We consider 11 crystals of three elements. Their Debye temperature and mean nearest-neighbour distance were computed in VASP 6.6.1 at the PBEsol level and are listed below.

```
crystal,structure,elastic Debye temperature (K),mean nearest-neighbour distance (Å)
TlGeI3,cubic perovskite,143.84,3.10
Rb4HgP2,R-3m,141.50,2.97
LiPdSn2,Heusler,171.13,2.89
Cd2HgS3,P3m1,197.34,2.53
CdGeAs2,I-42d,258.44,2.49
NaSbO2,R-3m,385.32,2.39
Y2InN3,Immm,528.52,2.38
Zn3CdS4,Cm,307.11,2.35
Rb2MoO4,spinel,265.67,2.08
LaGaO3,Imma,461.23,2.06
ZrSiC2,P6_3mc,447.43,1.95
```

The mean nearest-neighbour distance spans a range from 1.95 Å for ZrSiC2 to 3.10 Å for TlGeI3. An inverse trend is visible. Crystals with a higher Debye temperature mostly show a smaller mean nearest-neighbour distance. Compare NaSbO2 and Rb2MoO4. The Debye temperature of NaSbO2 is higher, at 385.32 K against 265.67 K. Yet its mean nearest-neighbour distance is larger: 2.39 Å against 2.08 Å. Y2InN3 and ZrSiC2 also run against the tendency. With 528.52 K, the Debye temperature of Y2InN3 is higher than the 447.43 K of ZrSiC2. The mean nearest-neighbour distance of Y2InN3, at 2.38 Å, is larger than that of ZrSiC2, at 1.95 Å.